**Computed mean nearest-neighbour distance, Fermi velocity, basal-plane Drude plasma energy and c-axis product of resistivity and mean free path across crystals of space group I4/mmm**

Calculated mean nearest-neighbour distance, Fermi velocity, basal-plane Drude plasma energy and c-axis product of resistivity and mean free path are given for 9 crystals of space group I4/mmm, using PBE as implemented in VASP.

| crystal | mean nearest-neighbour distance (Å) | mean Fermi velocity (×10⁵ m/s) | basal-plane Drude plasma energy (eV) | c-axis product of resistivity and mean free path (×10⁻¹⁶ Ω m²) |
|---|---|---|---|---|
| TiPd2 | 2.6887 | 3.165 | 4.78 | 21.68 |
| ScAu2 | 2.8852 | 5.649 | 4.60 | 16.24 |
| TiGa3 | 2.6883 | 5.389 | 4.70 | 15.65 |
| ScCu2 | 2.6949 | 4.955 | 4.74 | 14.99 |
| TiMo2 | 2.7065 | 4.707 | 6.81 | 14.68 |
| YAu2 | 3.0045 | 6.315 | 4.64 | 13.64 |
| Co2PdPt | 2.6576 | 2.986 | 6.24 | 7.20 |
| WMo2 | 2.7453 | 6.952 | 7.86 | 6.67 |
| Re2W | 2.7001 | 6.311 | 8.82 | 5.35 |

Where the Fermi velocity is higher, the mean nearest-neighbour distance is usually larger too. An exception is TiGa3, whose Fermi velocity of 5.389 ×10⁵ m/s exceeds that of TiMo2 (4.707 ×10⁵ m/s), yet whose mean nearest-neighbour distance (2.6883 Å) is smaller than that of TiMo2 (2.7065 Å).